Table below has 10 point defects in crystals that contain titanium. Columns: defect formation energy, outward shift of the neighbours, maximum shift of a host atom and density of states near the Fermi level. All values calculated with PBE in VASP 6.6.1.

| crystal | crystal structure | defect | defect formation energy (eV) | mean outward shift of neighbours (Å) | max. shift of a host atom (Å) | DOS within 0.4 eV of the Fermi level (states/eV per atom) |
|---|---|---|---|---|---|---|
| TiTaPb2O6 | P4/mmm | Pb vacancy, cell of 29 atoms | -1.5 | 0.03 | 0.25 | 0.154 |
| HfTiCN | R3m | N vacancy, cell of 27 atoms | 2.7 | 0.07 | 0.11 | 0.283 |
| TiTaNb2C4 | P2/m | Ta vacancy, cell of 31 atoms | 5.3 | 0.05 | 0.08 | 0.293 |
| Hf3Ti2NbN6 | Amm2 | Hf vacancy (site 3 of 3), cell of 23 atoms | 3.4 | 0.07 | 0.12 | 0.298 |
| TiTa2NbAl12 | Pmmm | Nb-on-Al antisite (site 5 of 6), cell of 32 atoms | 0.9 | 0.02 | 0.06 | 0.312 |
| HfTi2CN2 | I4/mmm | Hf-on-Ti antisite, cell of 30 atoms | -0.3 | 0.03 | 0.07 | 0.350 |
| HfTi4N5 | I4/m | Ti vacancy, cell of 29 atoms | 2.6 | 0.08 | 0.13 | 0.353 |
| TiNbCN | P4/mmm | Ti-on-Nb antisite, cell of 32 atoms | -1.0 | -0.03 | 0.03 | 0.397 |
| Ti2TaAl11Ni2 | P4mm | Ti-on-Ni antisite (next to 12 Al), cell of 32 atoms | 0.5 | 0.05 | 0.12 | 0.493 |
| Ti | hcp | Ti vacancy, +2.4% biaxial strain in the (0001) plane, cell of 35 atoms | 2.1 | -0.02 | 0.05 | 1.324 |

Trend: larger outward shift of the neighbours, larger maximum shift of a host atom. It holds for most rows, not all. The N vacancy in HfTiCN is an exception with respect to the Pb vacancy in TiTaPb2O6. Its outward shift of the neighbours is larger (0.07 Å against 0.03 Å), but its maximum shift of a host atom is smaller (0.11 Å against 0.25 Å). All defects here are neutral. Energies refer to exchange of atoms with the pure elements.